### Table of gap between filled and empty levels and distance to the site's neighbours for antimony-doped crystals that contain arsenic

We calculate the gap between filled and empty levels and distance to the site's neighbours of 15 antimony-doped crystals that contain arsenic with PBEsol, using the unnamed code, and collect the results in the table below.

```
crystal     crystal structure                      defect  gap between filled and empty levels (eV)  mean distance to neighbours (Å)
CdSnAs2                 I-42d  Sb-doped, cell of 32 atoms                                       0.0                            2.646
CdGeAs2                 I-42d  Sb-doped, cell of 40 atoms                                       0.0                            2.650
In2CuAsSe2              I-4m2  Sb-doped, cell of 30 atoms                                       0.0                            2.647
GaIn3As4                  R3m  Sb-doped, cell of 32 atoms                                       0.0                            2.698
GaAs                 wurtzite  Sb-doped, cell of 36 atoms                                       0.0                            2.720
In3AsP2                  P3m1  Sb-doped, cell of 24 atoms                                       0.0                            2.749
Al2CuAsSe2              I-4m2  Sb-doped, cell of 30 atoms                                       0.0                            2.562
OsAs2                    Pnnm  Sb-doped, cell of 24 atoms                                       0.6                            2.581
Ga5As3P2                  R3m  Sb-doped, cell of 40 atoms                                       0.6                            2.555
Al2Ga3As5                 R3m  Sb-doped, cell of 40 atoms                                       0.7                            2.582
Ga2AsP                  P-4m2  Sb-doped, cell of 32 atoms                                       0.8                            2.569
Mg2Si2AsP3                 C2  Sb-doped, cell of 64 atoms                                       1.1                            2.640
AlGaAsP                    Pm  Sb-doped, cell of 48 atoms                                       1.1                            2.589
LaAsO4                 I4_1/a  Sb-doped, cell of 60 atoms                                       3.6                            1.886
RbKAs2F12                 P-1  Sb-doped, cell of 32 atoms                                       5.1                            1.905
```

Sb-doped In3AsP2 has the largest distance to the site's neighbours in the table, 2.749 Å, and Sb-doped LaAsO4 has the smallest, 1.886 Å. In general, a larger gap between filled and empty levels goes with a smaller distance to the site's neighbours in this table. Sb-doped Mg2Si2AsP3 and Sb-doped Al2CuAsSe2 go against the tendency. The gap between filled and empty levels of Sb-doped Mg2Si2AsP3 is larger (1.1 eV, compared with 0.0 eV), and still its distance to the site's neighbours is larger: 2.640 Å compared with 2.562 Å.